The bulk modulus, shear modulus and maximum zone-centre phonon frequency without LO shift of crystals of three elements

This table collects the bulk modulus, shear modulus and maximum zone-centre phonon frequency without LO shift of 9 crystals of three elements. Each value was calculated in MACE with MACE-MPA-0.

```
crystal   structure  bulk modulus (GPa)  shear modulus (GPa)  max. phonon at Γ, no LO shift (cm⁻¹)
Co2CuW         P3m1                 183                 62.3                                 234.0
Na3CuCl4      P-43m                  23                  4.7                                 193.8
ZrVSe4           Pc                  39                 19.1                                 198.0
FeCo2Ni2       C2/m                 187                 88.0                                 242.3
HfTi2O5          Cm                 105                 40.1                                 593.5
YbScSi2        Amm2                  73                 49.6                                 369.1
Pb7Se5S2       R-3m                  45                 22.3                                 240.4
Fe6NiPt      P4/mmm                 199                 63.9                                 258.0
Ni3PdSi4         Pm                 159                 69.7                                 374.2
```

With 199 GPa, the bulk modulus of Fe6NiPt is the highest in the table. That of Na3CuCl4, 23 GPa, is the lowest. A crystal with a higher bulk modulus usually also has a higher shear modulus, with some exceptions. Co2CuW and Ni3PdSi4 run against this tendency. Co2CuW has the higher bulk modulus of the two (183 GPa and 159 GPa), while its shear modulus is lower (62.3 GPa and 69.7 GPa).